The table lists the density and lattice parameter a of 6 crystals of space group Fm-3m that contain iodine. All values were calculated with WC in SIESTA.

```
crystal    density (g/cm³)   a (Å)
Cs2LiSbI6             4.79  11.700
Cs2SnI6               5.17  11.378
Cs2PdI6               5.47  11.123
Cs2PtI6               5.95  11.092
Rb2PdI6               5.15  11.027
Na2PdI6               4.76  10.840
```

Among these crystals, Cs2LiSbI6 has the largest lattice parameter a (11.700 Å) and Na2PdI6 the smallest lattice parameter a (10.840 Å). The lattice parameter a and the density show no clear relation in this table. Crystals that contain palladium, 3 in all, average 10.997 Å in lattice parameter a, against 11.390 Å for the rest.